### Summary of computed bulk modulus, formation energy and volume per atom for crystals of three elements

Listed below are the bulk modulus, formation energy and volume per atom of 10 crystals of three elements, each computed at the AM05 level with SIESTA 5.4.2.

```
crystal	structure	bulk modulus (GPa)	formation energy (eV/atom)	volume per atom (Å³)
TaNiSi	half-Heusler	207	-0.368	14.67
CdCuS2	P3m1	66	-0.249	20.80
La4SbAs3	Pm-3m	62	-1.434	30.08
Cd3SeS2	Imm2	62	-0.615	25.79
CoNiTe4	P-3m1	60	-0.108	22.27
La4Bi3Sb	Pm-3m	52	-1.081	34.96
RbNa3F4	Pm-3m	39	-2.738	16.31
Ga2CdS4	I-4	38	-0.690	22.67
Cs3KAu4	Im-3m	12	-0.185	35.94
K4HI3	Pm-3m	11	-1.290	42.41
```

The highest formation energy in the set belonged to CoNiTe4, at -0.108 eV/atom, while RbNa3F4 had the lowest formation energy, at -2.738 eV/atom. No clear relation between the bulk modulus and the formation energy was found in this table.